For 11 crystals that contain nickel we calculated densities of states near the Fermi level with LDA, using FLEUR, and collected the results in the table. The geometries were taken from an earlier relaxation with PBEsol. Unlike the other columns, the mean atomic mass comes from the formula and was not calculated.

| crystal | mean atomic mass (u) | DOS within 0.2 eV of the Fermi level (states/eV per atom) |
|---|---|---|
| NiMo5 (P-6m2) | 90 | 1.107 |
| Fe2CoNi2 (I4mm) | 58 | 1.184 |
| NiPtSi (Amm2) | 94 | 0.226 |
| Fe2Ni (CdI2 type) | 57 | 1.602 |
| CoNiPd2 (Pmm2) | 83 | 1.098 |
| NiB (Cmcm) | 35 | 0.281 |
| Ni3Ag3Sn2 (Pm) | 92 | 0.479 |
| ZnNiTe2 (P-3m1) | 95 | 0.581 |
| Ni6PdPt (P4/mmm) | 82 | 1.699 |
| TiAl2Ni (Pmn2_1) | 40 | 0.725 |
| Ni2Pd2Si3Ge (Pm) | 61 | 0.327 |

The density of states near the Fermi level ranges from 0.226 states/eV per atom for NiPtSi up to 1.699 states/eV per atom for Ni6PdPt. The densities of states near the Fermi level do not follow the mean atomic masses in any recognisable pattern. The mean atomic mass hardly differs between CoNiPd2 and Ni6PdPt, at 83 u and 82 u, while the density of states near the Fermi level is 1.098 states/eV per atom for CoNiPd2 and 1.699 states/eV per atom for Ni6PdPt.